Comparing crystals of space group P4/mmm by elastic constant C33 and volume per atom

The table below lists the elastic constant C33 and volume per atom of 9 crystals of space group P4/mmm, all calculated with MACE-MPA-0 in MACE 0.3.16.

| crystal | C33 (GPa) | volume per atom (Å³) |
|---|---|---|
| LiPt4Bi2P | 73.01 | 24.905 |
| EuSnSO2 | 102.35 | 17.206 |
| Sc2BiBrO4 | 125.48 | 18.610 |
| Mn2GaAu | 127.66 | 15.175 |
| Ba2TaGaO6 | 181.78 | 13.835 |
| Al2CuRu | 250.18 | 13.414 |
| BaSr2Ge3O9 | 258.14 | 11.823 |
| Al5PtW2 | 292.15 | 15.104 |
| ZrHfB2 | 368.04 | 14.582 |

A quick scan shows that the elastic constant C33 ranges from 73.01 GPa for LiPt4Bi2P up to 368.04 GPa for ZrHfB2. As a general pattern, the volume per atom tends to be smaller where the elastic constant C33 is higher. Some crystals may not follow it. Exceptions do occur, such as Al5PtW2 compared with Ba2TaGaO6. With 292.15 GPa against 181.78 GPa, Al5PtW2 has the higher elastic constant C33, but its volume per atom (15.104 Å³) is larger than that of Ba2TaGaO6 (13.835 Å³).